**Mean nearest-neighbour distance and density of crystals of three elements**

The table lists the mean nearest-neighbour distance and density of 11 crystals of three elements, calculated with PBEsol in GPAW. The mean atomic mass is not a calculated result but follows from the formula.

```
crystal   structure  mean nearest-neighbour distance (Å)  density (g/cm³)  mean atomic mass (u)
TaNbBi2        Imm2                                2.849           12.853                172.95
ScPt2W         Amm2                                2.673           15.861                154.74
Pb2SeS         C2/m                                2.977            8.103                131.36
ZrTaC           R3m                                2.201           10.453                 94.73
SnPbC2        P-4m2                                2.206            8.557                 87.48
Al5PtW2      P4/mmm                                2.714            9.632                 87.21
Ta3WS8         Cmmm                                2.393            7.054                 81.93
Cs2SbCl6   I4_1/amd                                2.759            3.636                 66.70
TaHO2        P4/mmm                                1.913            6.284                 53.49
Zr3HfO8       Pm-3m                                2.186            7.471                 48.35
TiMoC2       P4/mmm                                2.144            6.992                 41.96
```

A higher density is, as a rule, accompanied by a higher mean atomic mass. Al5PtW2 departs from this pattern relative to Pb2SeS. Its density is higher, 9.632 g/cm³ against 8.103 g/cm³, while its mean atomic mass is lower, 87.21 u against 131.36 u. Density is mean atomic mass divided by volume per atom. The atoms of Pb2SeS are heavier on average than those of Al5PtW2, but their volume per atom is larger, 26.92 Å³ against 15.03 Å³. This makes Pb2SeS the less dense of the two. Of all entries, ScPt2W has the highest density (15.861 g/cm³) and Cs2SbCl6 the lowest (3.636 g/cm³).